## Crystals that contain yttrium: effective hole mass and band gap

For 7 crystals that contain yttrium, effective hole mass and band gap were calculated with r2SCAN using VASP. The results are tabulated below. The underlying structures come from a prior relaxation with PBE. The mean atomic mass column follows directly from each formula and was not calculated.

| crystal | structure | hole mass (mₑ) | mean atomic mass (u) | band gap (eV) |
|---|---|---|---|---|
| LuYSc2O6 | Pm | 0.96 | 45.0 | 3.5 |
| YSc2AlN4 | Cccm | 0.37 | 32.7 | 0.9 |
| YSc2Al2InN6 | C2 | 0.47 | 36.0 | 1.9 |
| Y3Si6N11 | P4bm | 1.57 | 29.5 | 3.5 |
| LuYO3 | P3m1 | 0.87 | 62.4 | 4.9 |
| YAlGa4N6 | P3m1 | 0.67 | 39.9 | 2.1 |
| YTaO4 | P-4m2 | 1.41 | 55.6 | 2.8 |

- A larger band gap generally goes with a larger effective hole mass in this set.
- Against this tendency, LuYO3 has a larger band gap than YTaO4 (4.9 eV against 2.8 eV) and still a smaller effective hole mass (0.87 mₑ against 1.41 mₑ).
- The band gap is largest for LuYO3, at 4.9 eV, and smallest for YSc2AlN4, at 0.9 eV.